### Computed volume per atom and density for a set of crystals of space group Amm2

The following table reports calculated volume per atom and density for 14 crystals of space group Amm2. The calculations were made with PBEsol, and VASP 6.6.1 was used throughout.

```
crystal	volume per atom (Å³)	density (g/cm³)
CoNi2B3	7.7	7.455
Zr2HfVO8	10.6	7.067
TaNbCN	10.7	11.589
Na3Ta2NbB2O12	12.7	4.819
MgZn2CdO4	13.5	5.111
RbB3C5	14.9	2.209
KTi2AlO6	16.0	2.679
ZrTi3S6O2	17.2	3.686
InAg7Au2Sn2	18.6	11.185
AlGa7Ag4	18.9	6.942
La2PdSi6	19.9	5.138
NiAuSe2	20.7	8.301
In2Cu	21.5	7.563
In4SbAs2P	29.1	5.441
```

No clear relation between the density and the volume per atom can be discerned in this table. The relation used here is that density equals mean atomic mass divided by volume per atom. Expressing the mass in u and the volume in Å³, one multiplies the result by 1.6605 to convert it to g/cm³. A mean volume per atom of 23.1 Å³ is found for the 3 crystals that contain indium, and one of 14.8 Å³ for all other crystals in the table. The volume per atom ranges from 7.7 Å³ for CoNi2B3 to 29.1 Å³ for In4SbAs2P. A similar density, 7.455 g/cm³ for CoNi2B3 and 7.563 g/cm³ for In2Cu, is accompanied here by a distinct difference in volume per atom, 7.7 Å³ as compared with 21.5 Å³.